# Table of elastic constant C12, longitudinal speed of sound, shear modulus and elastic constant C33 for crystals of space group I-4m2

Calculations with PET-MAD-S 1.6 in UPET 0.3.1 gave the elastic constant C12, longitudinal speed of sound, shear modulus and elastic constant C33 shown below for 19 crystals of space group I-4m2.

```
crystal    C12 (GPa)  longitudinal speed of sound (km/s)  shear modulus (GPa)  C33 (GPa)
Hf3W2C5        129.1                               5.062                 67.2      273.1
AlGa2Sb3        19.4                               4.130                 27.5       74.0
LaGa3Ag         43.3                               4.094                 37.2      118.7
Zn4HgS5         35.0                               4.659                 28.0       96.6
Ge5Pb           29.2                               3.905                 28.6       82.8
GaB2P3          44.2                               8.740                104.7      264.0
V3W2C5         178.8                               6.102                 56.4      301.6
CaMgHN          68.2                               7.629                 54.5      111.1
LiTa2SbN4      154.3                               5.654                 94.3      430.4
GaIn2P3         27.4                               5.095                 37.2      104.2
Mg3Hg2Se5       27.8                               3.626                 16.1       57.7
ZrHfTi2N4       89.9                               7.225                140.8      521.7
VWC            179.1                               5.792                104.7      351.7
GaIn2As3        24.4                               4.220                 30.1       86.4
Ga5As4P         20.9                               4.895                 42.0      103.5
CaMgNF          81.4                               7.291                 54.7      120.8
GaIn2Sb3        17.9                               3.678                 23.7       65.5
AlGa2As2P       23.1                               5.365                 42.5      108.4
WMoC           133.0                               6.112                141.1      467.1
```

Sorting by elastic constant C33 shows a tendency: a higher elastic constant C33 is usually paired with a higher shear modulus. The tendency does not hold for LaGa3Ag and AlGa2As2P. Although LaGa3Ag has the higher elastic constant C33, 118.7 GPa against 108.4 GPa, its shear modulus of 37.2 GPa is lower than the 42.5 GPa of AlGa2As2P. Another deviation occurs between V3W2C5 and GaB2P3. The elastic constant C33 is higher for V3W2C5 (301.6 GPa) than for GaB2P3 (264.0 GPa), whereas the shear modulus is lower for V3W2C5 (56.4 GPa) than for GaB2P3 (104.7 GPa).